**Minimum direct gaps results for crystals that contain selenium**

For 13 crystals that contain selenium, the minimum direct gaps were calculated at the PBE0@PBE level in GPAW 26.7.0. The results are tabulated below. The crystal structures had been relaxed with PBE+D3(BJ) beforehand. The mean atomic mass column was taken from the formula, not from the calculations.

```
crystal,minimum direct gap (eV),mean atomic mass (u)
Mo4Se7S (Cm),2.267,80.72
WSeS (P6_3mc),2.914,98.29
In4TeSe2S (Pm),1.564,97.11
W4Se7S (P3m1),2.214,110.02
Sn2SeS3 (Pmc2_1),2.260,68.76
GeSn3Se6S2 (P-3m1),1.665,80.56
Hf4Se3S5 (Cm),2.262,92.60
Sb2Se3 (Pnma),1.865,96.09
WMoSe4 (Pmma),2.221,99.28
SnSeS (P6_3mc),2.298,76.58
GaSe (R3m),1.951,74.35
BiSeBr (Pnma),2.829,122.62
W4SeS7 (P3m1),2.549,86.56
```

The mean atomic mass and the minimum direct gap appeared unrelated for this set.